This table collects calculated values of mean nearest-neighbour distance, minimum optical phonon frequency and maximum zone-centre phonon frequency without LO shift for 15 crystals of space group F-43m that contain tin. The calculations used SevenNet-l3i5 as implemented in SevenNet 0.13.0.

| crystal | mean nearest-neighbour distance (Å) | min. optical phonon at Γ (cm⁻¹) | max. phonon at Γ, no LO shift (cm⁻¹) |
|---|---|---|---|
| Cu2AuSn | 2.7795 | 65 | 125.13 |
| CuAuPtSn | 2.8071 | 65 | 136.52 |
| CuPdPtSn | 2.7489 | 94 | 166.72 |
| Fe2PtSn | 2.6883 | 33 | 174.20 |
| MgZrRuSn | 2.9241 | -74 | 190.95 |
| Fe2NiSn | 2.5995 | 116 | 198.12 |
| Fe2IrSn | 2.6657 | 100 | 198.98 |
| Fe2CoSn | 2.6014 | 148 | 202.67 |
| Fe2RuSn | 2.6662 | 103 | 208.13 |
| MgAl4SnO8 | 1.9866 | 154 | 695.95 |
| Cu4SiSnO8 | 1.9017 | -89 | 701.21 |
| Al4CdSnO8 | 2.0051 | 130 | 714.09 |
| Cd4SiSnO8 | 1.9648 | 50 | 732.63 |
| BaNiWSnO6 | 2.1508 | -140 | 799.59 |
| SnSiO4 | 1.6699 | -116 | 1041.84 |

- As a rule, a larger mean nearest-neighbour distance goes with a lower maximum zone-centre phonon frequency without LO shift, though the rule need not hold for every pair.
- The tendency does not hold for Fe2RuSn and Fe2NiSn. Although the mean nearest-neighbour distance is larger for Fe2RuSn, at 2.6662 Å compared with 2.5995 Å, its maximum zone-centre phonon frequency without LO shift of 208.13 cm⁻¹ is higher than the 198.12 cm⁻¹ of Fe2NiSn.
- The tendency also fails for BaNiWSnO6 and Cu4SiSnO8. The mean nearest-neighbour distance is larger for BaNiWSnO6 (2.1508 Å) than for Cu4SiSnO8 (1.9017 Å). The maximum zone-centre phonon frequency without LO shift, by contrast, is higher for BaNiWSnO6 (799.59 cm⁻¹) than for Cu4SiSnO8 (701.21 cm⁻¹).

The table lists imaginary phonon frequencies as negative numbers. Where such a number appears, the structure is not stable in the form considered.